### Calculated volume per atom and minimum direct gap of crystals that contain zinc

This table lists the volume per atom and minimum direct gap of 13 crystals that contain zinc. All values were calculated with r2SCAN in VASP 6.6.1. These results say nothing about whether each crystal can be made. A few of them are known only on paper.

| crystal | volume per atom (Å³) | minimum direct gap (eV) |
|---|---|---|
| ZnO2 (Pa-3) | 9.697 | 2.9 |
| Zn4Se3S (P-43m) | 21.892 | 2.0 |
| KZnP (P6_3/mmc) | 24.172 | 1.4 |
| ZnMoN2 (P6_3/mmc) | 9.817 | 1.7 |
| Mg3ZnO4 (P4/mmm) | 9.377 | 4.4 |
| ZnSnP2 (P-4m2) | 22.550 | 0.9 |
| HfZnO3 (R3c) | 11.470 | 4.3 |
| ZnCd2SeS2 (I-4m2) | 24.382 | 1.5 |
| ZnPb2S3 (Immm) | 23.144 | 1.5 |
| K4ZnAsP (R3m) | 35.275 | 1.3 |
| ZnAl2S4 (I-4) | 20.785 | 3.8 |
| ZnCdC2O6 (R-3) | 10.414 | 4.7 |
| ZnPbO2 (P4mm) | 17.043 | 2.4 |

In this set, K4ZnAsP has the largest volume per atom: 35.275 Å³. Mg3ZnO4 lies at the other end, with 9.377 Å³. The volume per atom and the minimum direct gap tend to move in opposite directions in this table. A crystal with a larger volume per atom will most often have a smaller minimum direct gap. A few may break the pattern.

Not every pair follows the trend. For ZnAl2S4 the volume per atom is 20.785 Å³ and the minimum direct gap is 3.8 eV. For ZnMoN2 they are 9.817 Å³ and 1.7 eV. So ZnAl2S4 has the larger volume per atom, but its minimum direct gap is larger. The mean volume per atom is 27.332 Å³ for the 3 crystals that contain phosphorus. It is 15.802 Å³ for the others in the table.